Comparing ionisation energy, band gap and electron affinity across films that contain oxygen

The table lists 7 films that contain oxygen together with their ionisation energy, band gap and electron affinity. All values were calculated with PBEsol+D3(BJ) in GPAW. These results rest on structures relaxed with r2SCAN, which is another method than the one used here.

| crystal | crystal structure | film | ionisation energy (eV) | band gap (eV) | electron affinity (eV) |
|---|---|---|---|---|---|
| Al2O3(100) | C2/m | 11.5 Å | 6.9 | 4.470 | 2.46 |
| Li2SiO3(110) | Cmc2_1 | 9.3 Å | 5.7 | 4.315 | 1.34 |
| SiO2(0001) | P3_221 | 12.7 Å | 8.4 | 3.905 | 4.46 |
| SnSiO4(100) | P-42_1m | 4.5 Å | 7.9 | 2.676 | 5.24 |
| NaNO2(010) | Imm2 | 13.5 Å | 6.3 | 1.881 | 4.37 |
| GeO2(101) | rutile | 9.7 Å | 7.3 | 1.611 | 5.73 |
| Cs2O(11-20) | R-3m | 18.6 Å | 2.2 | 0.847 | 1.38 |

For most crystals here, the electron affinity and the ionisation energy change in the same direction. A larger electron affinity usually comes with a higher ionisation energy. GeO2(101) and SiO2(0001) go against this tendency. GeO2(101) has the larger electron affinity of the two (5.73 eV and 4.46 eV), but its ionisation energy of 7.3 eV is lower than that of SiO2(0001), which is 8.4 eV. SiO2(0001) has the highest ionisation energy in the table, 8.4 eV. At the other end, Cs2O(11-20) has the lowest ionisation energy, 2.2 eV.